Computed density of states near the Fermi level and Fermi velocity for crystals that contain tantalum

We calculate density of states near the Fermi level and Fermi velocity for 8 crystals that contain tantalum with LDA (VWN), running FLEUR, and list the results below. Before these calculations, another method, PBE, relaxes the crystal structures. The mean atomic mass follows from the formula of each crystal and is no output of the calculations.

```
crystal   structure  DOS within 0.2 eV of the Fermi level (states/eV per atom)  mean atomic mass (u)  mean Fermi velocity (×10⁵ m/s)
TiTaCoRu       P4mm                                                        1.1                 97.20                            2.68
TaCo2Ru      P4/mmm                                                        1.1                 99.97                            3.13
TaP         WC type                                                        0.2                105.96                            3.57
Ta2AlCu        Pmmm                                                        0.5                113.11                            3.82
HfTa           Cmmm                                                        1.7                179.72                            3.99
Ta2Cu        P4/mmm                                                        0.6                141.82                            4.44
TaNb2          Fmmm                                                        1.5                122.25                            4.65
TaRu         P4/mmm                                                        1.0                141.01                            4.78
```

The table shows the mean atomic mass mostly following the Fermi velocity: higher Fermi velocity, higher mean atomic mass. TaNb2 and HfTa do not fit the tendency. With the higher Fermi velocity (4.65 ×10⁵ m/s against 3.99 ×10⁵ m/s), TaNb2 still has the lower mean atomic mass (122.25 u against 179.72 u).